# Point defects in crystals that contain zinc: defect formation energy and maximum gap near the Fermi level

For 15 point defects in crystals that contain zinc, defect formation energy and maximum gap near the Fermi level were calculated with PBE using SIESTA 5.4.2. The results are given below.

```
crystal     crystal structure                                                                defect  defect formation energy (eV)  max. gap near the Fermi level (eV)
Sc2ZnS4                spinel                                     Sc interstitial, cell of 29 atoms                          −1.1                               0.448
Zn4S3O                  P-43m                                      H interstitial, cell of 33 atoms                           1.1                               1.378
Zn4TeSe2S                P3m1                                     Se interstitial, cell of 33 atoms                           1.9                               0.805
HgZnTe2                   R3m                                   Te-on-Zn antisite, cell of 28 atoms                           2.2                               0.463
Zn5Se2S3                  R3m                                     Se interstitial, cell of 31 atoms                           2.3                               1.531
Zn6SeS5                    Cm                                      H interstitial, cell of 25 atoms                           2.4                               1.421
Zn2TeSe                  P3m1                           Zn vacancy (next to 4 Se), cell of 31 atoms                           2.4                               1.133
LaZnPO                   Pmmn  P vacancy, +0.5% biaxial strain in the (100) plane, cell of 31 atoms                           2.5                               0.801
ZnS                  wurtzite                                           S vacancy, cell of 35 atoms                           2.5                               2.201
MgZn4O5                   R3m                             O vacancy (site 4 of 5), cell of 29 atoms                           4.3                               1.286
ZnSiO3                   Imm2                                          Zn vacancy, cell of 29 atoms                           4.9                               2.749
MgZnSi2N4                  Pc                             N vacancy (site 4 of 4), cell of 31 atoms                           5.3                               1.686
Zn5CdSe2S4               P3m1                      Cd-on-S antisite (site 4 of 4), cell of 36 atoms                           5.4                               1.565
MgZnO2                   R-3m                                          Zn vacancy, cell of 27 atoms                           5.5                               2.801
MgHf2ZnO6                  R3                            Hf vacancy (site 1 of 2), cell of 39 atoms                          16.3                               3.863
```

The data show a tendency for defect formation energy to increase with maximum gap near the Fermi level: entries with a larger maximum gap near the Fermi level mostly have a higher defect formation energy. The tendency does not hold for the H interstitial in Zn4S3O compared with the P vacancy in LaZnPO. With maximum gap near the Fermi level values of 1.378 eV and 0.801 eV, their defect formation energies are 1.1 eV and 2.5 eV, so the defect formation energy of the H interstitial in Zn4S3O is lower. The maximum gap near the Fermi level ranges from 0.448 eV for the Sc interstitial in Sc2ZnS4 to 3.863 eV for the Hf vacancy in MgHf2ZnO6.